# Computed elastic constant C11, maximum zone-centre phonon frequency without LO shift and elastic constant C44 of selected crystals that contain niobium

For 10 crystals that contain niobium, the table reports the elastic constant C11, maximum zone-centre phonon frequency without LO shift and elastic constant C44, computed at the PBE level in SIESTA.

```
crystal           structure  C11 (GPa)  max. phonon at Γ, no LO shift (cm⁻¹)  C44 (GPa)
Na2TaNbO6            P4/mmm      324.5                                901.87         78
Ba2YNbO6              Fm-3m      271.6                                777.54         68
KNbSO2                 P4mm      158.3                                491.68         16
KNbO3      cubic perovskite      369.9                                469.98         92
NbZn2           cubic Laves      308.5                                418.36         99
NbN               rock salt      648.3                                364.34         75
NbCoRu2              P4/mmm      357.5                                218.45        171
TiNbRu2             Heusler      296.1                                213.80         81
TaNb              CsCl type      264.6                                191.86         45
Ta3Nb                 Fm-3m      267.7                                186.99         63
```

Within the table, the maximum zone-centre phonon frequency without LO shift is highest for Na2TaNbO6, at 901.87 cm⁻¹, and lowest for Ta3Nb, at 186.99 cm⁻¹. The values of the maximum zone-centre phonon frequency without LO shift and of the elastic constant C11 appear unrelated across these crystals. The mean maximum zone-centre phonon frequency without LO shift is 660.27 cm⁻¹ for the 4 crystals that contain oxygen and 265.63 cm⁻¹ for the rest of the table.